# Calculated net spin moments per atom across crystals of three elements

Calculations with LDA (VWN) in FLEUR supplied the net spin moments per atom shown here for 9 crystals of three elements. All crystal structures had been relaxed with LDA before these calculations. Unlike the other columns, the mean atomic mass comes directly from the formula, not from calculation.

| crystal | mean atomic mass (u) | net moment per atom (μB) |
|---|---|---|
| Co3Ni3Pt2 (P-4m2) | 93 | 0.9 |
| Fe3NiAu4 (P2/m) | 127 | 1.1 |
| MnCoSi (Pnma) | 47 | 0.8 |
| Fe3Ni3Au2 (P2/m) | 92 | 1.2 |
| MgMn2S4 (spinel) | 37 | 0.6 |
| MgMn2Se4 (spinel) | 64 | 0.6 |
| CoNi2Pd3 (C2/m) | 83 | 0.7 |
| SmGa2Pd2 (I4/mmm) | 101 | 1.2 |
| NbCrN2 (R-3m) | 43 | 0.4 |

As a rule, though not always, the entries with a larger net spin moment per atom also show a higher mean atomic mass. For Fe3Ni3Au2 (net spin moment per atom 1.2 μB, mean atomic mass 92 u) and Fe3NiAu4 (net spin moment per atom 1.1 μB, mean atomic mass 127 u), the tendency fails: the larger net spin moment per atom belongs to Fe3Ni3Au2, yet its mean atomic mass is lower. Crystals that contain nickel, 4 in all, reach a mean net spin moment per atom of 1.0 μB. The remaining ones come to 0.7 μB.